## Effective electron mass and mean nearest-neighbour distance of crystals that contain zinc

For 10 crystals that contain zinc, the effective electron mass and mean nearest-neighbour distance were calculated with AM05 in SIESTA and are given in the table. The mean atomic mass is fixed by the formula of each crystal.

```
crystal             electron mass (mₑ)  mean nearest-neighbour distance (Å)  mean atomic mass (u)
Zn5CdO6 (Cm)                      0.13                               1.9834                  44.6
Mg3ZnSn2O8 (R-3m)                 0.23                               2.0271                  36.0
ZnHgS2 (R3m)                      0.08                               2.3772                  82.5
MgZnIn4O8 (F-43m)                 0.20                               2.0870                  48.4
ZnSe (zinc blende)                0.10                               2.4683                  72.2
ZnCd3TeSe3 (Amm2)                 0.07                               2.5633                  95.9
ZnCd3Te3Se (R3m)                  0.07                               2.6700                 108.0
Zn2CdHgS4 (Cm)                    0.12                               2.3927                  71.5
ZnCdSe2 (R3m)                     0.08                               2.5160                  83.9
ZnS (zinc blende)                 0.17                               2.3396                  48.7
```

The 3 crystals that contain oxygen have a mean effective electron mass of 0.19 mₑ. The others have a mean effective electron mass of 0.10 mₑ. The mean atomic mass tends to fall as the effective electron mass rises across the table. An exception appears when MgZnIn4O8 is compared with Zn5CdO6. With an effective electron mass of 0.20 mₑ against 0.13 mₑ, MgZnIn4O8 has the larger effective electron mass, while its mean atomic mass (48.4 u) is higher than that of Zn5CdO6 (44.6 u).

A calculated result does not prove that a crystal can be made. Some of the crystals in this set exist only on paper.